**Maximum atomic spin moment and maximum gap near the Fermi level of point defects in crystals that contain oxygen: calculated values**

We consider 8 point defects in crystals that contain oxygen. For each of them, maximum atomic spin moment and maximum gap near the Fermi level were calculated with optB88-vdW, using SIESTA. Before these calculations, all structures had been relaxed with PBE.

| crystal | crystal structure | defect | max. spin moment of an atom (μB) | max. gap near the Fermi level (eV) |
|---|---|---|---|---|
| BPO4 | I-4 | Sn-doped, cell of 30 atoms | 0.17 | 4.286 |
| BaCuB2O5 | C2 | O interstitial, cell of 28 atoms | 0.42 | 3.136 |
| Si2N2O | Cmc2_1 | S-doped, cell of 30 atoms | 0.47 | 2.704 |
| ZnWO4 | P2/c | V-doped, cell of 24 atoms | 0.15 | 2.394 |
| LuYTa2O8 | P2 | Lu interstitial, cell of 25 atoms | 0.31 | 2.047 |
| MgZnGeO4 | C2/m | 4.17% N | 0.50 | 1.644 |
| NaLaSeO | R3m | As-doped, cell of 52 atoms | 0.56 | 1.562 |
| Li2MgMn3O8 | R-3m | Mn-on-Li antisite, cell of 28 atoms | 4.24 | 0.251 |

The maximum atomic spin moment ranges from 0.15 μB for V-doped ZnWO4 to 4.24 μB for the Mn-on-Li antisite in Li2MgMn3O8. So the Mn-on-Li antisite in Li2MgMn3O8 has the largest value, and V-doped ZnWO4 has the smallest. A tendency appears when we sort by the maximum atomic spin moment. As the maximum atomic spin moment becomes larger, the maximum gap near the Fermi level mostly becomes smaller. An example against the trend is the O interstitial in BaCuB2O5 compared with V-doped ZnWO4. With 0.42 μB against 0.15 μB, the O interstitial in BaCuB2O5 has the larger maximum atomic spin moment. Its maximum gap near the Fermi level, however, is larger: 3.136 eV against 2.394 eV.